The table below lists the effective hole mass, density, formation energy and minimum direct gap of 6 crystals of three elements, calculated with r2SCAN in the unnamed code.

```
crystal   structure  hole mass (mₑ)  density (g/cm³)  formation energy (eV/atom)  minimum direct gap (eV)
Sc4Al3N7       C2/m            0.44              4.2                     -1.7819                      1.7
TaNbS5           P1            1.77              4.4                     -0.8807                      0.7
Cd5S4O        I-4m2            0.36              5.1                     -0.8657                      1.2
K4CdP2         R-3m            2.38              2.2                     -0.4737                      1.3
BiPSe4         Cmcm            0.90              4.9                     -0.1322                      0.6
SnSiO4           P2            5.25              4.2                     -2.2334                      2.9
```

As a general tendency, rather than a rule, the crystals with a larger effective hole mass are those with a lower density. Compared with Sc4Al3N7, TaNbS5 has the larger effective hole mass (1.77 mₑ against 0.44 mₑ) and nevertheless the higher density (4.4 g/cm³ against 4.2 g/cm³), contrary to the tendency. The density ranges from 2.2 g/cm³ for K4CdP2 to 5.1 g/cm³ for Cd5S4O.